### Results for silicon-doped crystals, substitution energy and change in volume per atom

All 10 silicon-doped crystals in the table were run with PBEsol in the unnamed plane-wave code, and the columns give substitution energy and change in volume per atom.

```
crystal     crystal structure                      defect  substitution energy (eV)  change in volume (%)
GaIn3O6                    R3  Si-doped, cell of 40 atoms                    -1.850                -1.439
Ti5Al2C3                 R-3m  Si-doped, cell of 40 atoms                    -0.557                -0.877
NbAl2Ni                 I-4m2  Si-doped, cell of 36 atoms                    -0.371                -0.480
Ga3InCu4O8               P2/m  Si-doped, cell of 32 atoms                    -0.352                -0.257
GaAgBrN                   R3m  Si-doped, cell of 28 atoms                    -0.294                -0.433
LiC2O2                   C2/m  Si-doped, cell of 50 atoms                    -0.150                 1.469
GeSb2Te4                 R-3m  Si-doped, cell of 28 atoms                     0.310                -1.424
Al2TeC                    R3m  Si-doped, cell of 64 atoms                     0.785                 0.001
ZrZnN2                   P3m1  Si-doped, cell of 36 atoms                     3.979                 2.772
ZrO2                   P2_1/c  Si-doped, cell of 24 atoms                     8.893                 2.686
```

Of all entries, Si-doped ZrZnN2 shows the largest change in volume per atom, 2.772 %, and Si-doped GaIn3O6 the smallest, -1.439 %. There is a tendency for substitution energy and change in volume per atom to rise together: where the substitution energy is higher, the change in volume per atom is usually larger too. Compare Si-doped GeSb2Te4 with Si-doped Ga3InCu4O8: Si-doped GeSb2Te4 has the higher substitution energy, 0.310 eV against -0.352 eV, while its change in volume per atom of -1.424 % is smaller than the -0.257 % of Si-doped Ga3InCu4O8. For these defects, the charge is neutral and the reference for exchanged atoms is the pure elements.